The table lists the volume per atom, band gap and formation energy of 18 crystals that contain chlorine, calculated with PBEsol in VASP. The band gaps here come from PBEsol, which usually gives smaller values than measurements.

| crystal | structure | volume per atom (Å³) | band gap (eV) | formation energy (eV/atom) |
|---|---|---|---|---|
| NaClF2 | R-3m | 15.66 | 2.844 | -1.537 |
| K2BrClO6 | Cm | 16.44 | 3.779 | -0.803 |
| Zn2NCl | P3m1 | 16.49 | 0.000 | -0.323 |
| Cu6ICl5 | Cmmm | 16.98 | 0.000 | -0.218 |
| NaMgHCl2 | P2/m | 17.95 | 4.035 | -1.297 |
| Ca4Cl5F3 | Pm | 19.08 | 4.788 | -2.950 |
| FeCuCl4 | Cmmm | 20.10 | 0.000 | -0.659 |
| Cs2InAgClF5 | I4mm | 20.32 | 1.818 | -2.195 |
| LiCu2Ag2Cl5 | Cm | 20.93 | 0.850 | -0.681 |
| BaSrNCl | R3m | 24.75 | 1.456 | -1.451 |
| Na3ICl2 | C2/c | 25.60 | 3.785 | -1.664 |
| BaLaBiCl8 | C2 | 25.69 | 3.134 | -1.958 |
| PbCl2 | fluorite | 27.64 | 3.246 | -1.182 |
| Ca2Br3Cl | Pm | 30.79 | 4.483 | -2.243 |
| CsInBrCl | P4mm | 31.70 | 2.498 | -1.310 |
| CsRbIn2BrCl5 | Imm2 | 33.05 | 1.066 | -1.445 |
| Rb5Br2Cl3 | Immm | 37.06 | 4.409 | -1.927 |
| Cs2Pb2I3Br2Cl | Fmmm | 43.63 | 1.255 | -1.300 |

The band gap and the formation energy tend to move in opposite directions: a larger band gap usually goes with a lower formation energy. NaMgHCl2 goes against this tendency: its band gap is larger than that of Cs2InAgClF5 (4.035 eV against 1.818 eV), yet its formation energy is higher (-1.297 eV/atom against -2.195 eV/atom). The tendency also fails for K2BrClO6 and BaSrNCl. Although K2BrClO6 has the larger band gap, 3.779 eV against 1.456 eV for BaSrNCl, its formation energy of -0.803 eV/atom is higher than that of BaSrNCl, which is -1.451 eV/atom. The highest formation energy belongs to Cu6ICl5, at -0.218 eV/atom, while Ca4Cl5F3 has the lowest, at -2.950 eV/atom. For the 3 crystals that contain copper, the mean formation energy comes to -0.519 eV/atom. The remaining crystals have a mean of -1.572 eV/atom.